The minimum optical phonon frequency and mean nearest-neighbour distance of 7 crystals that contain copper follow. They were calculated with VASP 6.6.1, using PBE. The mean atomic mass is not a calculated result. It follows from the formula.

<table>
<tr><th>crystal</th><th>structure</th><th>min. optical phonon at Γ (cm⁻¹)</th><th>mean atomic mass (u)</th><th>mean nearest-neighbour distance (Å)</th></tr>
<tr><td>YCuSO</td><td>Pmm2</td><td>75.1</td><td>50.1</td><td>2.197</td></tr>
<tr><td>Li2CuTeS3I</td><td>Cm</td><td>59.9</td><td>53.5</td><td>2.420</td></tr>
<tr><td>NaCuSe</td><td>P4/nmm</td><td>41.6</td><td>55.2</td><td>2.709</td></tr>
<tr><td>Cu2IBr</td><td>Pmc2_1</td><td>26.3</td><td>83.5</td><td>2.532</td></tr>
<tr><td>BaCu2PCl</td><td>I4mm</td><td>10.3</td><td>66.2</td><td>2.634</td></tr>
<tr><td>NaCuTe</td><td>P4/nmm</td><td>−32.3</td><td>71.4</td><td>2.878</td></tr>
<tr><td>CuF</td><td>wurtzite</td><td>−59.0</td><td>41.3</td><td>1.933</td></tr>
</table>

The mean atomic mass does not predict the minimum optical phonon frequency here. No clear tendency is visible. YCuSO has the highest minimum optical phonon frequency in the table, 75.1 cm⁻¹. CuF has the lowest minimum optical phonon frequency, −59.0 cm⁻¹. The table marks imaginary frequencies with a negative sign. One such frequency is enough: the structure is not stable in this form.